# Calculated elastic constant C12, maximum zone-centre phonon frequency without LO shift, elastic constant C33 and longitudinal speed of sound, crystals of space group P4/mmm

The table lists elastic constant C12, maximum zone-centre phonon frequency without LO shift, elastic constant C33 and longitudinal speed of sound for 8 crystals of space group P4/mmm. We compute all values with PET-OMat-S in UPET.

| crystal | C12 (GPa) | max. phonon at Γ, no LO shift (cm⁻¹) | C33 (GPa) | longitudinal speed of sound (km/s) |
|---|---|---|---|---|
| La2CdCu | 36.8 | 104.99 | 63 | 3.207 |
| HgPd | 88.1 | 148.24 | 137 | 3.320 |
| MnFePd2 | 88.2 | 224.62 | 179 | 4.498 |
| Ta2MnFe | 146.1 | 254.21 | 341 | 4.902 |
| Ni6PdPt | 159.6 | 260.48 | 268 | 5.241 |
| Ti2Ru3W | 137.8 | 326.80 | 356 | 5.878 |
| TaVCN | 225.4 | 606.49 | 673 | 6.952 |
| LaEuTi2O6 | 102.6 | 622.40 | 319 | 6.653 |

For the maximum zone-centre phonon frequency without LO shift, LaEuTi2O6 leads the table with 622.40 cm⁻¹, and La2CdCu comes last with 104.99 cm⁻¹. The table shows the longitudinal speed of sound mostly following the maximum zone-centre phonon frequency without LO shift: higher maximum zone-centre phonon frequency without LO shift, higher longitudinal speed of sound.

LaEuTi2O6 and TaVCN do not fit the tendency. With the higher maximum zone-centre phonon frequency without LO shift (622.40 cm⁻¹ against 606.49 cm⁻¹), LaEuTi2O6 still has the lower longitudinal speed of sound (6.653 km/s against 6.952 km/s). Averaged over the 3 crystals that contain palladium, the maximum zone-centre phonon frequency without LO shift is 211.11 cm⁻¹, against 382.98 cm⁻¹ for the rest.